Calculated values of band gaps across crystals of space group I-4

For 15 crystals of space group I-4, we calculated the band gaps with MS2, using GPAW, and the results are collected in the table below. All structures had previously been relaxed with r2SCAN, a different method from the one used for the properties. The mean atomic mass listed here is fixed by the formula and is therefore not an outcome of the calculations.

```
crystal,mean atomic mass (u),band gap (eV)
AlPO4,20.3,6.277
AlGaAg2Se4,78.5,1.161
AlGaAg2S4,55.1,1.867
Al2CuAgTe4,92.0,1.466
Na2HgI4,107.7,2.701
AlGaAg2Te4,102.9,1.010
NaIn2AgSe4,84.5,1.001
CuAgHgSnSe4,100.8,0.000
BPO4,17.6,8.138
Li2HgI4,103.2,2.529
GaPO4,27.4,5.291
In2CuAgTe4,113.9,0.254
Tl2CuAgTe4,136.3,0.000
VBO4,21.0,3.216
Ag2HgI4,132.0,1.508
```

Going down the group in the series AlGaAg2S4 1.867 eV, AlGaAg2Se4 1.161 eV, AlGaAg2Te4 1.010 eV, each replacement lowers the band gap. Crystals with a larger band gap tend to have a lower mean atomic mass. An exception is Na2HgI4: its band gap is larger than that of AlGaAg2Se4 (2.701 eV against 1.161 eV), yet its mean atomic mass is higher (107.7 u against 78.5 u). Averaged over the 3 crystals that contain phosphorus, the band gap is 6.569 eV, compared with 1.393 eV for the remaining ones.